Listed below are the minimum direct gap and effective electron mass of 9 crystals of space group P-3m1, as calculated with PBEsol in GPAW 26.7.0. The column of mean atomic masses is given by the formula of each crystal rather than by the calculations. It should be kept in mind that such calculations do not establish whether each of these crystals can be synthesized. Some are known only as computed structures.

```
crystal     mean atomic mass (u)  minimum direct gap (eV)  electron mass (mₑ)
CaCu2Se2                    65.0                     0.66                 0.1
Na4PdPtC4                   44.2                     0.55                 0.2
CaCu2S2                     46.3                     1.15                 0.2
CsAu3S2                    131.3                     1.93                 0.3
LuIn2BiO6                   71.0                     1.91                 0.4
CaCu2Te2                    84.5                     1.07                 0.4
BaHfAs2O8                   49.5                     3.76                 0.5
LaSc2BiO6                   53.4                     2.12                 0.5
Rb4TiPtF12                  45.2                     2.73                 3.5
```

In most cases, the effective electron mass is larger where the minimum direct gap is larger. Counter to the trend, CsAu3S2 shows an effective electron mass of 0.3 mₑ, which is smaller than the 0.4 mₑ found for CaCu2Te2, even though CsAu3S2 has the larger minimum direct gap (1.93 eV against 1.07 eV). In the sequence CaCu2S2 0.2 mₑ, CaCu2Se2 0.1 mₑ, CaCu2Te2 0.4 mₑ, only one element changes, moving down its group, yet the effective electron mass neither increases nor decreases throughout.